### Table: work function and mean nearest-neighbour distance for films with (0001) faces

In this table you will find 14 films with (0001) faces. I computed their work function and mean nearest-neighbour distance with LDA, running the unnamed code.

```
crystal          crystal structure                    film  work function (eV)  mean nearest-neighbour distance (Å)
Ag(0001)                  P6_3/mmc                   4.7 Å               4.972                               2.8005
Te(0001)                    P3_121                  10.0 Å               4.594                               2.7928
MoSn2(0001)                 P6_222                   7.4 Å               4.447                               2.7743
TaAlGe(0001)                     –  9 Å, Al at the surface               4.387                               2.6144
TaGeAs(0001)                     –  9 Å, As at the surface               4.691                               2.6130
InMo3Se3(0001)              P6_3/m                   6.7 Å               4.546                               2.6127
TaGe2(0001)                      –  9 Å, Ge at the surface               4.615                               2.5856
TaSiGe(0001)                     –  9 Å, Si at the surface               4.647                               2.5305
Ru3Mo(0001)               P6_3/mmc                   8.6 Å               5.027                               2.5277
Mn3Al3Ir2(0001)                  –  8 Å, Al at the surface               4.816                               2.4365
Mg3Mn3Ir2(0001)                  –  8 Å, Mg at the surface               4.317                               2.4140
Co(0001)                       hcp                  13.9 Å               5.408                               2.3814
Mn3Ir(0001)                      –  8 Å, Mn at the surface               5.332                               2.3315
Ti2O3(0001)                   R-3c                   9.2 Å               3.435                               1.9084
```

At one end of the range in work function stands Co(0001) with 5.408 eV, at the other Ti2O3(0001) with 3.435 eV. If there is a connection between mean nearest-neighbour distance and work function in these crystals, the table does not show it clearly. Mg3Mn3Ir2(0001) and Co(0001) have nearly the same mean nearest-neighbour distance (2.4140 Å and 2.3814 Å), but their work function differs clearly: 4.317 eV against 5.408 eV.